# Maximum shift of a host atom, defect formation energy and outward shift of the neighbours across point defects in crystals that contain germanium

The table lists the maximum shift of a host atom, defect formation energy and outward shift of the neighbours of 8 point defects in crystals that contain germanium, calculated with PET-MAD-S 1.6 in UPET 0.3.1.

```
crystal   crystal structure                                                                      defect  max. shift of a host atom (Å)  defect formation energy (eV)  mean outward shift of neighbours (Å)
SiGe                   Pmna  Si-on-Ge antisite, −3% biaxial strain in the (001) plane, cell of 32 atoms                           0.04                        -0.076                                -0.041
GeSb2Te4                  –                                  Sb-on-Ge antisite, sheet, cell of 28 atoms                           0.12                        -0.050                                 0.113
Si7Ge3                   Cm                           Ge-on-Si antisite (site 4 of 7), cell of 30 atoms                           0.04                         0.003                                 0.040
Si2Ge3C                  Cm                           Ge-on-Si antisite (next to 2 C), cell of 36 atoms                           0.11                         0.242                                 0.109
GePb            zinc blende                                         Pb-on-Ge antisite, cell of 32 atoms                           0.19                         0.442                                 0.192
BaAlGe                P-6m2                                                Ba vacancy, cell of 23 atoms                           0.12                         2.674                                 0.012
Si4GeC2                 R3m                                  Si vacancy (site 7 of 8), cell of 41 atoms                           1.52                         2.817                                 0.448
SiGeS4                  I-4                                          Si-on-S antisite, cell of 30 atoms                           0.74                         3.246                                -0.120
```

A larger maximum shift of a host atom usually goes with a higher defect formation energy in this set. Compare the Sb-on-Ge antisite in GeSb2Te4 and the Ge-on-Si antisite in Si2Ge3C. The maximum shift of a host atom of the Sb-on-Ge antisite in GeSb2Te4 is larger, 0.12 Å against 0.11 Å, yet its defect formation energy of -0.050 eV is lower than the 0.242 eV of the Ge-on-Si antisite in Si2Ge3C.